### Maximum shift of a host atom and defect formation energy across a set of point defects in crystals that contain carbon

The table lists maximum shift of a host atom and defect formation energy for 8 point defects in crystals that contain carbon, all calculated with MACE-MPA-0 in MACE.

```
crystal	crystal structure	defect	max. shift of a host atom (Å)	defect formation energy (eV)
Si5PbC6	P3m1	O interstitial, cell of 37 atoms	0.903	-0.527
TaSiC2	P3m1	Si-on-Ta antisite (site 3 of 3), cell of 36 atoms	0.390	0.479
SiC	C2/m	Si vacancy (4-fold site), cell of 47 atoms	0.342	1.323
Ge6SnC	P3m1	Ge vacancy (site 4 of 6), cell of 31 atoms	0.358	1.627
Nb3CN2	P-6m2	N interstitial, cell of 25 atoms	0.309	1.994
Ti3CN2	P-3m1	B interstitial, cell of 25 atoms	0.437	2.708
Y8C3N	R-3m	Y vacancy (next to 2 C and 1 N), cell of 23 atoms	0.256	2.975
GeSiC2	P3m1	C-on-Si antisite (site 2 of 2), cell of 32 atoms	0.223	4.393
```

In most cases, the defect formation energy is lower where the maximum shift of a host atom is larger. Against the trend, the defect formation energy of the B interstitial in Ti3CN2 (2.708 eV) is higher than that of the Si vacancy in SiC (1.323 eV), even though the maximum shift of a host atom of the B interstitial in Ti3CN2 is larger, 0.437 Å against 0.342 Å. With 0.903 Å, the O interstitial in Si5PbC6 has the largest maximum shift of a host atom in the table, while the C-on-Si antisite in GeSiC2 has the smallest, 0.223 Å. Defect energies are given for neutral defects, with atoms exchanged with the pure elements.